**Computed values for silicon vacancies in crystals that contain nitrogen: defect formation energy, gap between filled and empty levels and outward shift of the neighbours**

I calculated the defect formation energy, gap between filled and empty levels and outward shift of the neighbours of 9 silicon vacancies in crystals that contain nitrogen with r2SCAN, using VASP 6.6.1, and put the results in the table below.

```
crystal	crystal structure	defect	defect formation energy (eV)	gap between filled and empty levels (eV)	mean outward shift of neighbours (Å)
Si3Ge3N8	P-6	Si vacancy, cell of 27 atoms	11.99	0.00	0.132
Si5GeN8	Pm	Si vacancy (site 2 of 5), cell of 27 atoms	11.98	0.00	0.102
Mg2SiGeN4	I-4	Si vacancy, cell of 39 atoms	11.28	0.97	0.352
MgSiN2	I-42d	Si vacancy, cell of 31 atoms	11.18	0.85	0.330
Zn4Si3GeN8	P1	Si vacancy (site 2 of 3), cell of 31 atoms	10.88	0.61	0.299
HfSi2Ge2SnN8	P1	Si vacancy (site 2 of 2), cell of 27 atoms	9.13	0.66	0.284
Si3N4	P6_3/m	Si vacancy, cell of 41 atoms	9.00	0.00	0.124
ZrSi5N8	I-4	Si vacancy (site 1 of 2), cell of 27 atoms	8.02	0.60	-0.105
Zr3Si3N8	R3	Si vacancy, cell of 27 atoms	6.92	0.72	0.471
```

As a rough trend, the entries with a larger outward shift of the neighbours also have a larger gap between filled and empty levels. One case that doesn't fit is the Si vacancy in Si3Ge3N8 compared with the Si vacancy in ZrSi5N8. The outward shift of the neighbours of the Si vacancy in Si3Ge3N8 is 0.132 Å and that of the Si vacancy in ZrSi5N8 is −0.105 Å, but the gap between filled and empty levels of the Si vacancy in Si3Ge3N8 (0.00 eV) is smaller than the 0.60 eV of the Si vacancy in ZrSi5N8.

The defect energies are for neutral defects, with atoms exchanged with the pure elements.